Calculated mean nearest-neighbour distance and band gap for crystals that contain lithium

What follows are calculated mean nearest-neighbour distance and band gap for 11 crystals that contain lithium. I did the calculations in VASP 6.6.1 at the PBEsol level.

| crystal | mean nearest-neighbour distance (Å) | band gap (eV) |
|---|---|---|
| Li2Ga2S3O (Pc) | 2.049 | 2.909 |
| Li3HF2 (C2/c) | 1.993 | 6.126 |
| LiLaSnP2 (Pmmm) | 2.660 | 0.000 |
| Na2Li2TeO (R-3m) | 2.466 | 0.610 |
| Li2CuP (Heusler) | 2.494 | 0.000 |
| LiMgBO3 (C2/c) | 1.606 | 4.614 |
| LiMgGa2Ge2 (P3m1) | 2.675 | 0.000 |
| Li2YSbTe4 (P2/m) | 2.998 | 0.823 |
| Li2IBr (R3m) | 2.567 | 3.943 |
| LiHf2AlO6 (Pmm2) | 1.960 | 2.182 |
| LiGaS2 (R-3m) | 2.492 | 1.168 |

There is a loose tendency for crystals with a larger mean nearest-neighbour distance to have a smaller band gap. I'd point out Li2YSbTe4 and Li2CuP as a counterexample. Li2YSbTe4 has a mean nearest-neighbour distance of 2.998 Å and Li2CuP one of 2.494 Å, while their band gaps are 0.823 eV and 0.000 eV, so the band gap of Li2YSbTe4 is larger. Li3HF2 and LiHf2AlO6 have nearly the same mean nearest-neighbour distance (1.993 Å and 1.960 Å), but their band gaps differ clearly: 6.126 eV and 2.182 eV.

Calculations of this kind do not tell us whether all of these crystals can actually be made, and some of them exist only on paper.